# Crystals that contain calcium compared by band gaps

We calculated the band gaps of 14 crystals that contain calcium. The method was mBJ, and the runs were done in VASP. The atoms were not relaxed in these runs. That step had been done before, with PBEsol. Keep in mind that the mean atomic mass is not computed. It is fixed by the formula.

```
crystal             band gap (eV)  mean atomic mass (u)
Ca3AsN (Pnma)               1.590                 41.83
Ca6SbPN2 (P4/mmm)           1.216                 42.12
CaMgO2 (P4/mmm)             5.402                 24.10
CaCu2SnSe4 (I-42m)          0.932                 75.22
CaSO4 (P6_222)              8.714                 22.69
CaTi2PbO6 (Pmm2)            3.085                 43.90
CaCoF4 (Cmmm)               6.016                 29.17
Ca2ScNbO6 (P4/mmm)          2.252                 31.40
CaMgFeH6 (F-43m)            2.964                 14.03
CaAlInO4 (R3m)              4.187                 35.13
CaAgP (P-62m)               0.202                 59.64
CaTeO4 (P6_222)             4.821                 38.61
CaMgAsI (Pmm2)              2.089                 66.55
Ca2TiGeO6 (P4/mmm)          2.944                 29.66
```

The band gap and the mean atomic mass tend to go opposite ways. A larger band gap usually comes with a lower mean atomic mass. There can be exceptions. Compare CaTi2PbO6 with Ca2ScNbO6. The band gap is 3.085 eV for CaTi2PbO6 and 2.252 eV for Ca2ScNbO6. The mean atomic mass is 43.90 u for CaTi2PbO6 and 31.40 u for Ca2ScNbO6. So here the trend breaks, since the mean atomic mass of CaTi2PbO6 is higher. In the table, CaSO4 has the largest band gap. That value is 8.714 eV. At the other end sits CaAgP, with 0.202 eV.